The table lists the volume per atom and formation energy of 8 crystals that contain sodium. All values were calculated with PBEsol in the unnamed plane-wave code.

| crystal | volume per atom (Å³) | formation energy (eV/atom) |
|---|---|---|
| NaTi2BiO6 (R3) | 11.6 | -2.498 |
| KNaSb2O6 (R3) | 14.6 | -1.653 |
| NaAlGe (P4/nmm) | 21.1 | -0.197 |
| Na8TiSn3O12 (C2) | 11.9 | -1.941 |
| NaMgGaO3 (C2/c) | 11.7 | -1.929 |
| NaCuSe (P4/nmm) | 18.4 | -0.584 |
| Na2Nb4O11 (C2/m) | 14.6 | -2.592 |
| NaScBi2As2 (Pmm2) | 25.1 | -0.417 |

- The volume per atom and the formation energy tend to rise together. A crystal with a larger volume per atom usually has a higher formation energy too.
- Compare Na2Nb4O11 with NaMgGaO3. The volume per atom is larger for Na2Nb4O11 (14.6 Å³) than for NaMgGaO3 (11.7 Å³). But the formation energy of Na2Nb4O11 (-2.592 eV/atom) is lower than that of NaMgGaO3 (-1.929 eV/atom).
- The formation energy is highest for NaAlGe, at -0.197 eV/atom. It is lowest for Na2Nb4O11, at -2.592 eV/atom.